**Computed maximum shift of a host atom, outward shift of the neighbours and defect formation energy of nitrogen vacancies**

We calculated the maximum shift of a host atom, outward shift of the neighbours and defect formation energy of 10 nitrogen vacancies with SevenNet-l3i5 in SevenNet 0.13.0. The table reports the results.

\begin{tabular}{lrrrrr}
\hline
crystal & crystal structure & defect & max. shift of a host atom (Å) & mean outward shift of neighbours (Å) & defect formation energy (eV) \\
\hline
TaWCN & Pmm2 & N vacancy, cell of 31 atoms & 0.035 & 0.00 & 2.09 \\
Sc5GaN6 & P-3m1 & N vacancy (site 3 of 3), cell of 47 atoms & 0.132 & 0.11 & 2.17 \\
NbAlN2 & R-3m & N vacancy, cell of 27 atoms & 0.108 & 0.05 & 2.72 \\
YSc2N3 & P4/mmm & N vacancy (next to 4 Sc and 2 Y), cell of 47 atoms & 0.137 & 0.13 & 3.04 \\
ZrTiN2 & R-3m & N vacancy, cell of 27 atoms & 0.084 & 0.03 & 3.08 \\
Al2Ga2PN3 & Pmm2 & N vacancy (site 2 of 3), cell of 31 atoms & 0.344 & -0.14 & 3.30 \\
Sc3InN4 & C2/m & N vacancy (next to 6 Sc), cell of 31 atoms & 0.151 & 0.13 & 3.76 \\
Al6C3N2 & R-3m & N vacancy, cell of 32 atoms & 0.276 & 0.03 & 4.11 \\
GaN & wurtzite & N vacancy, cell of 35 atoms & 0.229 & -0.13 & 4.69 \\
ScAl2Ga3N6 & P3m1 & N vacancy (site 6 of 6), cell of 35 atoms & 0.301 & -0.07 & 5.55 \\
\hline
\end{tabular}

The defect formation energy ranges from 2.09 eV for the N vacancy in TaWCN to 5.55 eV for the N vacancy in ScAl2Ga3N6. The defect formation energy and the maximum shift of a host atom mostly rise together in this table. The tendency does not hold for the N vacancy in GaN and the N vacancy in Al2Ga2PN3. Although the defect formation energy is higher for the N vacancy in GaN, at 4.69 eV compared with 3.30 eV, its maximum shift of a host atom of 0.229 Å is smaller than the 0.344 Å of the N vacancy in Al2Ga2PN3.

The defects are taken as neutral. Any atom added or removed is exchanged with its pure element.